# Volume per atom and density in crystals of space group P3m1, calculated values

The table lists 12 crystals of space group P3m1. For each crystal it gives the volume per atom and density. All values were calculated with PBE+D3 in CP2K.

| crystal | volume per atom (Å³) | density (g/cm³) |
|---|---|---|
| Sn3Te2S4 | 26.3 | 5.19 |
| ZnGeN2 | 11.9 | 5.77 |
| InAlSb2 | 32.7 | 4.90 |
| SiGe3 | 22.7 | 4.50 |
| AlGaInAs3 | 25.2 | 4.79 |
| In3SbAsP | 30.3 | 5.23 |
| Al2InSb3 | 31.8 | 4.65 |
| ZnPbAsP | 25.4 | 6.19 |
| GaInP2 | 23.3 | 4.39 |
| Zn3HgSe4 | 24.4 | 6.05 |
| Al3Sb2As | 27.6 | 4.01 |
| AlGaBi2 | 32.9 | 6.49 |

The highest density belongs to AlGaBi2, with 6.49 g/cm³. The lowest belongs to Al3Sb2As, with 4.01 g/cm³. Knowing the density does not help to predict the volume per atom for these crystals. Divide the mean atomic mass by the volume per atom. Take the mass in u and the volume in Å³. Multiply by 1.6605. This gives the density in g/cm³. Among the crystals here, 3 contain zinc. For these, the density averages 6.00 g/cm³. For all others it averages 4.91 g/cm³.